# Results for crystals that contain lead: formation energy and minimum direct gap

This table gives calculated values of the formation energy and minimum direct gap for 15 crystals that contain lead. All calculations were carried out with PBEsol in Quantum ESPRESSO.

```
crystal	structure	formation energy (eV/atom)	minimum direct gap (eV)
BaZr2PbO6	Pmm2	-2.969	3.54
HfSi3PbO9	P-6c2	-2.820	3.89
La2ZrPbO6	R32	-2.701	1.78
LaAlPbO4	I4mm	-2.656	2.35
ZrHfPb2O6	I4mm	-2.587	2.58
ZrTiPb2O6	I4/m	-2.465	2.23
HfTi2Pb3O9	Pm	-2.455	2.23
Ca2TiPbO6	Fm-3m	-2.352	2.34
BaTiSnPbO6	I-4	-2.345	2.96
Zr2Pb3S7	I4/mmm	-0.881	0.98
Pb5TeSe4	C2/m	-0.500	0.29
ZnPbSeS	P3m1	-0.468	1.45
Pb5Te4Se	R-3m	-0.404	0.54
CdPb4Te4S	R3m	-0.376	0.56
Hg3Pb2SeS4	Imm2	-0.208	0.51
```

The formation energy ranges from −2.969 eV/atom for BaZr2PbO6 to −0.208 eV/atom for Hg3Pb2SeS4. If the crystals are compared in pairs, the one with the larger minimum direct gap usually has the lower formation energy. BaTiSnPbO6 and La2ZrPbO6 go against this tendency. The minimum direct gap is larger for BaTiSnPbO6 (2.96 eV) than for La2ZrPbO6 (1.78 eV), whereas the formation energy of BaTiSnPbO6, −2.345 eV/atom, is higher than that of La2ZrPbO6, −2.701 eV/atom. The same is true of CdPb4Te4S and Pb5TeSe4. With a minimum direct gap of 0.56 eV, CdPb4Te4S sits above Pb5TeSe4 at 0.29 eV, yet the formation energy of CdPb4Te4S (−0.376 eV/atom) is higher than that of Pb5TeSe4 (−0.500 eV/atom).